**Data set: crystals of 5 elements and their band gap and formation energy**

This exercise uses calculated data for 15 crystals of 5 elements. The table gives band gap and formation energy, obtained with r2SCAN in GPAW 26.7.0.

| crystal | structure | band gap (eV) | formation energy (eV/atom) |
|---|---|---|---|
| Co4CuIrWMo | Pm | 0.000 | 0.12 |
| Ti4Ta2WMoSi8 | Amm2 | 0.000 | -0.33 |
| CdCu2SnTeSe3 | Ama2 | 0.000 | -0.39 |
| TaNbW2Si6Ge2 | Pc | 0.000 | -0.27 |
| Al2In3AsP2N2 | Pm | 0.000 | -0.33 |
| Co2Cu3IrWMo | Pm | 0.000 | 0.21 |
| BaSr3H6Se12N2 | P-6 | 0.192 | -0.56 |
| Rb2SnI4BrCl | I4mm | 0.758 | -1.33 |
| CaZrTiPbO6 | I-4 | 2.896 | -3.03 |
| SrZrSnPbO6 | F-43m | 3.762 | -2.59 |
| CsRb3Li2In2Cl12 | R3m | 3.983 | -1.94 |
| RbZn2BCl2O3 | R32 | 4.357 | -2.04 |
| BaCaZrHfO6 | I-4 | 4.423 | -3.57 |
| BaSrHfGeO6 | F-43m | 4.830 | -3.04 |
| CsRbNaYCl6 | F-43m | 5.653 | -2.46 |

The formation energy ranges from -3.57 eV/atom for BaCaZrHfO6 to 0.21 eV/atom for Co2Cu3IrWMo. So Co2Cu3IrWMo has the highest value, and BaCaZrHfO6 has the lowest. Compare any two crystals in the table. In most cases, the one with the larger band gap has the lower formation energy. An example against the trend is RbZn2BCl2O3 compared with CaZrTiPbO6. With 4.357 eV against 2.896 eV, RbZn2BCl2O3 has the larger band gap. Its formation energy, however, is higher: -2.04 eV/atom against -3.03 eV/atom. The band gap hardly separates RbZn2BCl2O3 from BaCaZrHfO6: 4.357 eV against 4.423 eV. The formation energy separates them clearly: -2.04 eV/atom against -3.57 eV/atom. Of the crystals in the table, 5 contain oxygen. Their average formation energy is -2.85 eV/atom. For the remaining crystals the average is -0.73 eV/atom.